# Point defects in crystals that contain tin: defect formation energy, outward shift of the neighbours and maximum shift of a host atom

This table summarises the defect formation energy, outward shift of the neighbours and maximum shift of a host atom of 7 point defects in crystals that contain tin. The values are not measured but were calculated with PET-OMAD-S in UPET.

```
crystal,crystal structure,defect,defect formation energy (eV),mean outward shift of neighbours (Å),max. shift of a host atom (Å)
SiGe4Sn3,P3m1,"Ge-on-Si antisite, cell of 32 atoms",-0.157,0.03,0.0
Ge2Sn,P3m1,"Ge-on-Sn antisite (site 2 of 2), cell of 24 atoms",-0.097,-0.12,0.2
Ni3Sn,Pmmn,"Ni vacancy (site 2 of 2), cell of 31 atoms",0.515,0.00,0.1
CdRh2Sn,Heusler,"Cd vacancy, cell of 31 atoms",0.890,-0.01,0.1
TiSn3S8,R-3m,"S vacancy (next to 3 Sn), cell of 23 atoms",1.294,0.06,0.4
CdSnTe2,R-3m,"Te vacancy, cell of 27 atoms",1.665,0.20,0.2
Ta3SnS6,P6_3/mcm,"Ta vacancy (site 2 of 2), cell of 39 atoms",4.946,0.19,0.4
```

In general, the outward shift of the neighbours increases with the defect formation energy, although the correspondence is not strict. The Cd vacancy in CdRh2Sn departs from this tendency. Its defect formation energy is higher than that of the Ge-on-Si antisite in SiGe4Sn3 (0.890 eV against −0.157 eV), yet its outward shift of the neighbours is smaller (−0.01 Å against 0.03 Å). The outward shift of the neighbours ranges from −0.12 Å for the Ge-on-Sn antisite in Ge2Sn to 0.20 Å for the Te vacancy in CdSnTe2. Defect energies are reported for neutral defects, with atoms exchanged against the pure elements.